# Results for crystals of space group P2_1/c: calculated band gaps

Listed below are the band gaps of 10 crystals of space group P2_1/c, as obtained from calculations at the LDA level with VASP. Prior to these calculations, all structures were relaxed with PBE. The mean atomic mass requires no calculation of the kind reported here, since it is fixed by the chemical formula.

| crystal | mean atomic mass (u) | band gap (eV) |
|---|---|---|
| Al9Ir2 | 57.0 | 0.0 |
| CuAgS2 | 58.9 | 0.0 |
| HfNbO4 | 55.9 | 0.0 |
| VMnO4 | 28.3 | 0.0 |
| ScAl2InO6 | 31.0 | 1.9 |
| HfTiO4 | 48.4 | 2.0 |
| ZrO2 | 41.1 | 3.5 |
| ZrHfO4 | 55.6 | 3.5 |
| HfO2 | 70.2 | 3.8 |
| MgSiO3 | 20.1 | 4.5 |

A comparison of HfNbO4 and ZrHfO4 shows that a nearly equal mean atomic mass (55.9 u, 55.6 u) can go with a clearly different band gap (0.0 eV, 3.5 eV). Taken across the table, mean atomic mass and band gap vary without any evident pattern between them. With LDA, calculated band gaps tend to fall below the measured values.